Maximum gap near the Fermi level and distance to the site's neighbours computed for a set of point defects in crystals that contain selenium

We calculated the maximum gap near the Fermi level and distance to the site's neighbours of 8 point defects in crystals that contain selenium with PBE. The runs were done in GPAW. The table below collects the results.

| crystal | crystal structure | defect | max. gap near the Fermi level (eV) | mean distance to neighbours (Å) |
|---|---|---|---|---|
| Sn3SeS5 | – | 5% I, sheet | 1.289 | 3.116 |
| SnSe2 | – | 4.17% Br, sheet | 0.734 | 2.979 |
| Ge4Se3S | – | Sb-doped, sheet, cell of 32 atoms | 0.877 | 2.816 |
| Pt4SeS7 | – | Br-doped, sheet, cell of 36 atoms | 1.333 | 2.715 |
| Ga2TeSe | – | 11.1% Sb, sheet | 0.981 | 2.677 |
| CdSe | wurtzite | Al-doped, cell of 36 atoms | 0.541 | 2.470 |
| WSe2 | – | P-doped, sheet, cell of 36 atoms | 1.349 | 2.451 |
| MoSe2 | – | 8.33% Fe, sheet | 0.381 | 2.431 |

The maximum gap near the Fermi level spans from 0.381 eV for MoSe2 with 8.33% Fe to 1.349 eV for P-doped WSe2. Knowing the maximum gap near the Fermi level of a crystal here does not indicate its distance to the site's neighbours in any clear way. The 3 crystals that contain sulfur have a mean maximum gap near the Fermi level of 1.166 eV. The remaining crystals average 0.797 eV.